# Results for films that contain yttrium: surface energy and mean nearest-neighbour distance

This table holds calculated values of the surface energy and mean nearest-neighbour distance for 13 films that contain yttrium, obtained with MACE-MPA-0 in MACE.

| crystal | crystal structure | film | surface energy (J/m²) | mean nearest-neighbour distance (Å) |
|---|---|---|---|---|
| YBi(001) | rock salt | 15.8 Å | 0.47 | 3.1244 |
| LaYS3(11-20) | P3m1 | 6.7 Å | 0.68 | 2.6629 |
| YAs(001) | rock salt | 14.6 Å | 0.73 | 2.8784 |
| YRuBi(110) | half-Heusler | 11.8 Å | 0.75 | 2.7761 |
| Y2TeO6(10-11) | R-3 | 14.7 Å | 0.76 | 1.9903 |
| YNbO4(001) | P2/c | 8.0 Å | 0.82 | 1.9661 |
| YAg(110) | CsCl type | 15.2 Å | 0.95 | 3.0987 |
| Y2In(11-20) | P6_3/mmc | 8.0 Å | 0.95 | 3.2097 |
| NdY(11-20) | R-3m | 3.6 Å | 1.02 | 3.5233 |
| YAl3N4(11-20) | P3m1 | 6.5 Å | 1.08 | 1.8933 |
| Y2O3(11-20) | P-3m1 | 11.0 Å | 1.36 | 2.2201 |
| YTiGe(100) | P4/nmm | 8.0 Å | 1.43 | 2.7546 |
| YScIn2N4(11-20) | R-3m | 5.0 Å | 1.74 | 2.2717 |

In this table, the surface energy does not follow the mean nearest-neighbour distance in any clear way. The mean nearest-neighbour distance is largest for NdY(11-20), at 3.5233 Å, and smallest for YAl3N4(11-20), at 1.8933 Å.